For 17 crystals that contain oxygen, the table gives the effective electron mass and minimum direct gap as r2SCAN calculations in VASP yield them. The structures we use had previously been relaxed with a different method, PBEsol.

| crystal | structure | electron mass (mₑ) | minimum direct gap (eV) |
|---|---|---|---|
| ScGaIn2O6 | R3 | 0.30 | 3.2 |
| ZrSnPb2O6 | Amm2 | 0.33 | 2.8 |
| Li2WGeO6 | P4/m | 0.40 | 2.7 |
| KHf2BiO6 | P4/mmm | 0.47 | 3.3 |
| Li2TiWO6 | P4/m | 0.51 | 2.2 |
| Ca2As2O7 | C2/m | 0.53 | 4.1 |
| SiO2 | Ima2 | 0.59 | 6.7 |
| LiAl4Cu3O8 | C2 | 0.61 | 1.7 |
| BaTi2PbO6 | Amm2 | 0.80 | 2.8 |
| LiCr4SbO8 | I-4m2 | 0.82 | 1.9 |
| ZrHfO4 | I4_1/a | 0.86 | 4.9 |
| HfO2 | P4_2/nmc | 0.90 | 5.3 |
| BaCdWMoO8 | I-4 | 0.93 | 3.2 |
| KHf2BiO6 | Pmm2 | 1.21 | 3.9 |
| Hf2TiSiO8 | I-4m2 | 1.75 | 4.3 |
| ScTaO4 | Cmc2_1 | 1.97 | 3.9 |
| Cr2O3 | R-3c | 2.70 | 2.5 |

Cr2O3 has the largest effective electron mass in the table, 2.70 mₑ, and ScGaIn2O6 the smallest, 0.30 mₑ. In this set, the minimum direct gap does not follow the effective electron mass in any recognizable way.